Each of the 8 crystals with the cubic perovskite structure in this table has its band gap and mean nearest-neighbour distance given, calculated with r2SCAN in VASP 6.6.1.

| crystal | band gap (eV) | mean nearest-neighbour distance (Å) |
|---|---|---|
| SrRuO3 | 0.0 | 2.139 |
| CsSbO3 | 0.0 | 2.239 |
| TiSnO3 | 1.3 | 2.120 |
| LaCoO3 | 0.0 | 2.064 |
| KHgCl3 | 0.0 | 2.856 |
| LaNiO3 | 0.0 | 2.061 |
| NiBiO3 | 0.0 | 2.048 |
| CsZnH3 | 0.0 | 2.216 |

The mean nearest-neighbour distance ranges from 2.048 Å for NiBiO3 up to 2.856 Å for KHgCl3. In this table the band gap and the mean nearest-neighbour distance show no clear relation.